Calculated density and minimum optical phonon frequency of crystals that contain sulfur

The following table gives calculated values for 9 crystals that contain sulfur: the density and minimum optical phonon frequency, obtained with SevenNet-l3i5 in SevenNet 0.13.0. The mean atomic mass in the table is fixed by the formula of each crystal, so no calculation is needed for it.

```
crystal    structure  mean atomic mass (u)  density (g/cm³)  min. optical phonon at Γ (cm⁻¹)
Ge5Te3SeS         Cm                  85.7             5.44                            37.01
Lu2ZrS2N2      P-6m2                  76.2             6.97                           −43.17
ScTaS2         P-3m1                  72.5             7.35                           119.56
MnCd4S5         P3m1                  66.5             4.34                            15.79
HfGeS4        I4_1/a                  63.2             5.32                            71.47
LiGaTeS         P3m1                  59.1             4.66                           −57.47
La2TiVS6       Fm-3m                  56.9             4.58                          −158.13
Li2TaNbS6        R-3                  48.0             4.18                           −79.95
HfSO5           Pnma                  41.5             4.29                           −51.23
```

No crystal in the table has a minimum optical phonon frequency above that of ScTaS2, which is 119.56 cm⁻¹, and none has one below that of La2TiVS6, which is −158.13 cm⁻¹. The minimum optical phonon frequency mostly follows the density: crystals with a higher density generally show a higher minimum optical phonon frequency. Compare Lu2ZrS2N2 with HfGeS4: the density is higher for Lu2ZrS2N2 (6.97 g/cm³) than for HfGeS4 (5.32 g/cm³), while the minimum optical phonon frequency of Lu2ZrS2N2 (−43.17 cm⁻¹) is lower than that of HfGeS4 (71.47 cm⁻¹). This is an exception to the tendency. Imaginary phonon frequencies appear in the table as negative values. Their presence means that the structure, in the form given, is not stable.